The ionisation energy, minimum direct gap and electron affinity shown in the table for 6 films with (101) faces are not measured but computed, using HISS as implemented in the unnamed code. It should be kept in mind that the geometries come from a prior relaxation with HSE06.

| crystal | crystal structure | film | ionisation energy (eV) | minimum direct gap (eV) | electron affinity (eV) |
|---|---|---|---|---|---|
| SrB2C2(101) | I4/mcm | 8.9 Å | 4.183 | 1.4 | 2.760 |
| ScVO4(101) | I4_1/a | 4.4 Å | 9.053 | 5.8 | 3.390 |
| GeO2(101) | P4_12_12 | 4.1 Å | 10.304 | 6.6 | 3.768 |
| CaMoO4(101) | I4_1/a | 4.7 Å | 8.971 | 6.9 | 2.124 |
| CaWO4(101) | I4_1/a | 4.7 Å | 9.015 | 7.4 | 1.601 |
| BeO(101) | P4_2/mnm | 7.0 Å | 9.072 | 7.9 | 1.142 |

The table suggests that the minimum direct gap runs against the electron affinity, so that a larger electron affinity generally goes along with a smaller minimum direct gap. GeO2(101) and SrB2C2(101) run against this tendency. GeO2(101) has the larger electron affinity (3.768 eV against 2.760 eV), while its minimum direct gap of 6.6 eV is larger than the 1.4 eV of SrB2C2(101). The minimum direct gap ranges from 1.4 eV for SrB2C2(101) up to 7.9 eV for BeO(101), so these two crystals mark the smallest and the largest minimum direct gap in the table.